Table of minimum direct gap, surface energy and mean nearest-neighbour distance for films that contain magnesium

The following data cover 14 films that contain magnesium. For each, the table gives the minimum direct gap, surface energy and mean nearest-neighbour distance, calculated with r2SCAN+rVV10 in the unnamed plane-wave code.

```
crystal          crystal structure    film  minimum direct gap (eV)  surface energy (J/m²)  mean nearest-neighbour distance (Å)
MgO(110)                 rock salt  11.9 Å                    2.661                   2.67                                2.044
MgZnO2(010)                 Pmc2_1  16.8 Å                    2.112                   1.58                                1.937
MgZn3O4(11-20)                P3m1   6.6 Å                    2.204                   1.41                                1.899
MgTiO3(0001)                   R-3  13.9 Å                    4.034                   1.40                                1.889
MgNiO3(0001)                   R-3  13.5 Å                    1.217                   1.20                                1.875
Mg2ZnO3(010)                  Immm   8.6 Å                    3.097                   1.19                                2.093
Mg2AlAgS4(100)               I-42m  11.3 Å                    2.127                   1.07                                2.299
MgCN2(11-20)              P6_3/mmc   8.1 Å                    3.607                   1.00                                1.444
Mg2ZnHgO4(010)                Amm2  15.9 Å                    0.819                   0.90                                1.968
NaMgF3(001)                   Pnma   8.0 Å                    6.702                   0.89                                2.002
BaMg2As2(11-20)              P-3m1  11.2 Å                    1.511                   0.87                                2.766
MgCdS2(11-20)                 P3m1  10.2 Å                    2.842                   0.64                                2.431
MgZnTe2(110)                 I-42d  15.5 Å                    2.601                   0.45                                2.651
MgZn2Te3(11-20)               P3m1   8.9 Å                    2.530                   0.42                                2.622
```

Sorting the table by the minimum direct gap leaves the mean nearest-neighbour distance without any clear pattern.